### Table: volume per atom, effective hole mass and effective electron mass for crystals that contain copper

Below are 13 crystals that contain copper with their volume per atom, effective hole mass and effective electron mass, as calculated in the unnamed plane-wave code with r2SCAN+D4.

| crystal | structure | volume per atom (Å³) | hole mass (mₑ) | electron mass (mₑ) |
|---|---|---|---|---|
| BaSrCu2S2F2 | P4mm | 17.673 | 1.031 | 0.5 |
| CuAg3Br4 | P-43m | 27.812 | 0.809 | 0.2 |
| Cu3AgBr4 | P-43m | 24.018 | 0.666 | 0.2 |
| InCuSe2 | P6_3/mmc | 26.047 | 0.657 | 0.1 |
| Be2GaCuS4 | I-42m | 16.244 | 0.644 | 0.5 |
| Be2InCuS4 | I-42m | 17.423 | 0.596 | 0.3 |
| ZnGa2CdCu2S6 | P1 | 19.543 | 0.491 | 0.2 |
| Cu8SeO3 | F-43m | 14.985 | 0.478 | 0.7 |
| Cu8SeSO2 | F-43m | 16.357 | 0.461 | 0.6 |
| MgZnAlCuTe4 | I-4 | 28.864 | 0.410 | 0.2 |
| Zn2AlCuTe4 | I-42m | 27.622 | 0.320 | 0.1 |
| Ba4Cu2Se3O3 | Cm | 23.431 | 0.313 | 0.5 |
| Li4CuAgSb2 | R3m | 16.615 | 0.158 | 0.4 |

In terms of volume per atom, Cu8SeO3 sits at the low end with 14.985 Å³ and MgZnAlCuTe4 at the high end with 28.864 Å³. On the whole, the effective electron mass and the volume per atom move in opposite directions: a larger effective electron mass tends to come with a smaller volume per atom. MgZnAlCuTe4 and InCuSe2 do not follow this. The effective electron mass of MgZnAlCuTe4 is larger (0.2 mₑ versus 0.1 mₑ), but its volume per atom of 28.864 Å³ is larger than the 26.047 Å³ of InCuSe2.